We consider here 10 crystals of four elements, whose mean nearest-neighbour distance and net spin moment per atom were computed with PBEsol in VASP and are listed in the table that follows. It should be borne in mind that the mean atomic mass follows from the formula rather than from the calculations.

| crystal | mean nearest-neighbour distance (Å) | mean atomic mass (u) | net moment per atom (μB) |
|---|---|---|---|
| Sc2NiGeN4 (P-6m2) | 1.9889 | 34.7 | 0.000 |
| Zn2CdCuO4 (Pm) | 1.9645 | 46.3 | 0.109 |
| CoNi2PtRu4 (P4/mmm) | 2.5618 | 97.0 | 0.313 |
| BaRu2PbO6 (I-42m) | 2.1200 | 64.3 | 0.327 |
| Sr2FeSeO6 (Fm-3m) | 2.0976 | 40.6 | 0.408 |
| Sr2MnTeO6 (I4/m) | 2.0972 | 45.4 | 0.499 |
| MnPb4Te3S2 (C2/m) | 2.7953 | 133.1 | 0.500 |
| Li2Mn3CuO8 (R3m) | 1.8947 | 26.4 | 0.571 |
| MnAlCdCu (P4mm) | 2.6080 | 64.5 | 0.654 |
| MnFeNi9Pt (P3m1) | 2.4637 | 69.5 | 0.984 |

Of the crystals in the table, MnPb4Te3S2 has the largest mean nearest-neighbour distance, at 2.7953 Å, and Li2Mn3CuO8 the smallest, at 1.8947 Å. Taken as a whole, the table shows the mean nearest-neighbour distance increasing with the mean atomic mass, albeit not in every case. The tendency does not hold for Zn2CdCuO4 and Sr2FeSeO6. Although the mean atomic mass of Zn2CdCuO4 is higher (46.3 u as against 40.6 u), its mean nearest-neighbour distance of 1.9645 Å is smaller than the 2.0976 Å of Sr2FeSeO6. Although the mean atomic mass of BaRu2PbO6, 64.3 u, is close to that of MnAlCdCu, 64.5 u, their mean nearest-neighbour distances differ markedly, at 2.1200 Å and 2.6080 Å.